The values in this table come from HSE03 calculations in VASP and cover the band gaps of 14 crystals of space group Amm2. A relaxation with PBEsol precedes these calculations and supplies the crystal structures. The calculations do not produce the mean atomic mass. It comes directly from the chemical formula.

| crystal | mean atomic mass (u) | band gap (eV) |
|---|---|---|
| Al3BAs4 | 48.93 | 0.99 |
| Al3InAs4 | 61.93 | 1.76 |
| Al4AsP3 | 34.47 | 1.84 |
| Al2Ga2AsP3 | 45.16 | 1.87 |
| HfTiPb2O6 | 73.68 | 3.15 |
| HfSnPb2O6 | 80.76 | 3.26 |
| BaTi2PbO6 | 53.63 | 3.27 |
| Mg2CrMoO8 | 27.05 | 3.57 |
| Mg2CrSeO8 | 25.63 | 3.57 |
| Be3CdO4 | 25.43 | 3.67 |
| Ba2BiSbCl2O4 | 74.03 | 3.89 |
| BaPb3HF7 | 74.41 | 4.26 |
| ZnBe3O4 | 19.55 | 5.25 |
| BaSr3HF7 | 44.52 | 5.75 |

Across these crystals, knowing the band gap tells little about the mean atomic mass.